For 8 films that contain tin, the mean nearest-neighbour distance, minimum direct gap and surface energy were calculated with PBE in SIESTA, and the results are collected in the following table.

| crystal | crystal structure | film | mean nearest-neighbour distance (Å) | minimum direct gap (eV) | surface energy (J/m²) |
|---|---|---|---|---|---|
| HfSnO4(110) | C2/m | 11.3 Å | 2.04 | 2.058 | 0.843 |
| Si2GeSnC2(010) | Cm | 3.4 Å | 1.96 | 1.406 | 0.815 |
| SnGeSiC(11-20) | R3m | 3.7 Å | 2.04 | 0.931 | 0.814 |
| Ba2SnO4(001) | I4/mmm | 19.9 Å | 2.28 | 2.200 | 0.588 |
| PbSnS2(10-10) | R-3m | 4.8 Å | 2.67 | 0.783 | 0.302 |
| TiSnS4(110) | Imma | 5.1 Å | 2.38 | 0.558 | 0.284 |
| BaSnO2(010) | P2_1/c | 16.4 Å | 2.27 | 2.022 | 0.278 |
| TiSnSe4(110) | Imma | 8.0 Å | 2.56 | 0.218 | 0.255 |

The mean nearest-neighbour distance and the surface energy are broadly related in the opposite sense, a larger mean nearest-neighbour distance usually going with a lower surface energy. Comparison of PbSnS2(10-10) with BaSnO2(010) shows a departure from this pattern. The mean nearest-neighbour distance of PbSnS2(10-10) is larger (2.67 Å compared with 2.27 Å), whereas its surface energy is higher (0.302 J/m² compared with 0.278 J/m²). The surface energy ranges from 0.255 J/m² for TiSnSe4(110) to 0.843 J/m² for HfSnO4(110).